**Calculated Young's modulus and Debye temperature for crystals that contain neodymium**

This table holds calculated Young's modulus and Debye temperature for 15 crystals that contain neodymium. The method is MACE-MPA-0, and the program is MACE 0.3.16.

| crystal | structure | Young's modulus (GPa) | elastic Debye temperature (K) |
|---|---|---|---|
| NaNdBiI | P4/mmm | 42.5 | 168.10 |
| NdSe | rock salt | 71.6 | 220.19 |
| NdAuPb | P6_3mc | 87.0 | 191.62 |
| NdS | rock salt | 98.0 | 286.01 |
| LaNdS2 | P4/mmm | 101.6 | 295.88 |
| LaNdO3 | P3m1 | 102.0 | 311.25 |
| LiNdSO | P4/nmm | 109.0 | 383.02 |
| NdGaGe | P-6m2 | 114.2 | 298.97 |
| PaBa2NdO6 | Fm-3m | 128.7 | 340.73 |
| NdMn6Si5Ge | P6mm | 184.3 | 471.30 |
| NdMn6SiGe5 | P-6m2 | 190.8 | 435.17 |
| NdMn6Si3Ge3 | P3m1 | 199.9 | 466.55 |
| LaNd3Zr4O14 | R-3m | 217.8 | 509.61 |
| Nd2AlGaO6 | R-3 | 234.4 | 531.69 |
| LaNdB4C4 | P4/m | 259.1 | 632.66 |

The Debye temperature ranges from 168.10 K for NaNdBiI up to 632.66 K for LaNdB4C4. Crystals with a higher Debye temperature mostly have a higher Young's modulus too. Compare NdSe and NdAuPb. The Debye temperature of NdSe is higher, 220.19 K against 191.62 K, but its Young's modulus is lower: 71.6 GPa against 87.0 GPa.